We calculated the work function and density of states near the Fermi level of 9 films that contain antimony with LDA, using GPAW 26.7.0. The results are collected in the table.

```
crystal	crystal structure	film	work function (eV)	DOS within 0.2 eV of the Fermi level (states/eV per atom)
CoOsSb4(110)	P2/m	8.5 Å	4.83	0.69
LaPd2Sb2(100)	P4/nmm	9.2 Å	4.37	0.52
NiSnSb2(11-20)	R3m	8.3 Å	4.68	0.52
InSb(010)	Pmmn	17.5 Å	4.43	0.47
Li3Sb(111)	Cu3Au type	7.1 Å	4.04	0.45
W4SbP3(100)	–	11 Å, Sb at the surface	4.92	0.44
ScSb(110)	rock salt	10.2 Å	4.47	0.38
B5Sb2P3(110)	–	8 Å, Sb at the surface	4.41	0.25
GaInSb2(11-20)	R3m	6.6 Å	4.83	0.09
```

The density of states near the Fermi level was highest for CoOsSb4(110) (0.69 states/eV per atom) and lowest for GaInSb2(11-20) (0.09 states/eV per atom). No clear trend linked the work function to the density of states near the Fermi level in this set of crystals.